### Calculated elastic constant C13, Poisson's ratio, shear modulus and band gap for crystals that contain bismuth

The table holds calculated elastic constant C13, Poisson's ratio, shear modulus and band gap for 12 crystals that contain bismuth. All runs used r2SCAN in VASP.

```
crystal,structure,C13 (GPa),Poisson's ratio,shear modulus (GPa),band gap (eV)
TiPbBi2O6,R3,57,0.4319,12,2.323
In2CuBiSe2,I-4m2,42,0.3346,18,0.000
GaInBi2,P-4m2,30,0.2926,19,0.000
AlInBi2,P-4m2,31,0.2886,20,0.000
In2BiAs,P-4m2,35,0.3000,21,0.000
GaIn2Bi2P,I-4m2,36,0.2857,23,0.000
BaMg2Bi2,P-3m1,20,0.2221,24,1.074
Bi2O3,P-3m1,99,0.3865,32,1.475
Ca4Bi2O,I4/mmm,27,0.2222,34,1.200
Al3GaBiAs3,R3m,31,0.2590,37,0.000
NbSiBi,P4/nmm,74,0.2118,85,0.000
KHf2BiO6,P4/mmm,105,0.2790,94,2.668
```

TiPbBi2O6 has the highest Poisson's ratio here (0.4319), while NbSiBi has the lowest (0.2118). The shear modulus and the Poisson's ratio tend to move in opposite directions in this table.

Bi2O3 and AlInBi2 do not fit the tendency. With 32 GPa against 20 GPa, Bi2O3 has the higher shear modulus, while its Poisson's ratio of 0.3865 is higher than the 0.2886 of AlInBi2. I find another exception in KHf2BiO6 and BaMg2Bi2: KHf2BiO6 has the higher shear modulus of the two (94 GPa versus 24 GPa) and still shows a higher Poisson's ratio (0.2790 versus 0.2221).